Values for effective hole mass, band gap and formation energy of 11 crystals of four elements come from AM05 calculations run in SIESTA.

```
crystal             hole mass (mₑ)  band gap (eV)  formation energy (eV/atom)
Ca3LaTa3O12 (R3m)              1.3           3.10                     -3.1270
Li2HfMoO6 (R3)                 2.6           3.06                     -2.4922
Mg2GeSnO6 (R3)                 2.0           2.21                     -2.0371
NbPb2BiO6 (Amm2)               0.6           1.69                     -1.6406
Al2GaInP4 (P-4m2)              0.3           1.57                     -0.4042
Li2NbBiO6 (R3)                 2.2           1.21                     -1.8178
Ti2GeSnO8 (Pmmm)               1.7           1.11                     -2.3741
Al5GaSb2As4 (P1)               0.2           1.05                     -0.2918
Ba2ScTaO6 (P4/mmm)             1.6           0.98                     -3.3561
BeCd3Te2Se2 (P3m1)             0.2           0.59                     -0.3074
Cu4SiGeS6 (P1)                 0.4           0.48                     -0.4079
```

A higher formation energy usually goes with a smaller effective hole mass. Li2NbBiO6 and Ca3LaTa3O12 go against this: Li2NbBiO6 has the higher formation energy (-1.8178 eV/atom vs -3.1270 eV/atom), yet its effective hole mass is larger (2.2 mₑ vs 1.3 mₑ). Ba2ScTaO6 and Li2HfMoO6 go against the trend too. The formation energy is higher for Li2HfMoO6 (-2.4922 eV/atom against -3.3561 eV/atom), but the effective hole mass of Li2HfMoO6 is larger (2.6 mₑ against 1.6 mₑ). For the 7 entries that contain oxygen, the formation energy averages -2.4064 eV/atom. The remaining ones average -0.3528 eV/atom. The highest formation energy belongs to Al5GaSb2As4 (-0.2918 eV/atom) and the lowest to Ba2ScTaO6 (-3.3561 eV/atom).

Not all of these crystals are known to be makeable, and some exist only as calculations. These results don't settle that.